## Crystals that contain vanadium: calculated density of states near the Fermi level and formation energy

The table below lists the density of states near the Fermi level and formation energy of 16 crystals that contain vanadium. All values were calculated with PBE in GPAW.

```
crystal    structure  DOS within 0.2 eV of the Fermi level (states/eV per atom)  formation energy (eV/atom)
VW              R-3m                                                       1.14                        0.31
ZrHf2V          Imm2                                                       1.38                        0.14
NbV2In          Ama2                                                       1.32                        0.10
YVCoAu          Amm2                                                       0.70                       −0.05
TiVGe2          R-3m                                                       0.79                       −0.19
Ta2NbVSi4       Pmmm                                                       0.52                       −0.26
VAlSi2S2        P4mm                                                       0.58                       −0.30
VMn        CsCl type                                                       0.37                       −0.30
VB         rock salt                                                       0.27                       −0.41
VReSi4          C2/m                                                       0.16                       −0.42
VCo2Si       Heusler                                                       0.83                       −0.43
NbVSe4          Cmmm                                                       0.78                       −0.60
NbVN2       P6_3/mmc                                                       0.30                       −1.01
NbVN2           Pmm2                                                       0.14                       −1.09
Ta2VN3         P-62m                                                       0.21                       −1.11
Ba2TiVO6      P4/mmm                                                       0.24                       −2.83
```

The formation energy ranges from −2.83 eV/atom for Ba2TiVO6 to 0.31 eV/atom for VW. There is a general tendency for the density of states near the Fermi level to be higher where the formation energy is higher. The tendency does not hold for every pair. Compare Ta2NbVSi4 and VCo2Si: Ta2NbVSi4 has the higher formation energy (−0.26 eV/atom against −0.43 eV/atom), while its density of states near the Fermi level is lower (0.52 states/eV per atom against 0.83 states/eV per atom). It is useful to divide the table into two groups. For the 3 crystals that contain nitrogen, the mean formation energy is −1.07 eV/atom. For the other crystals it is −0.40 eV/atom.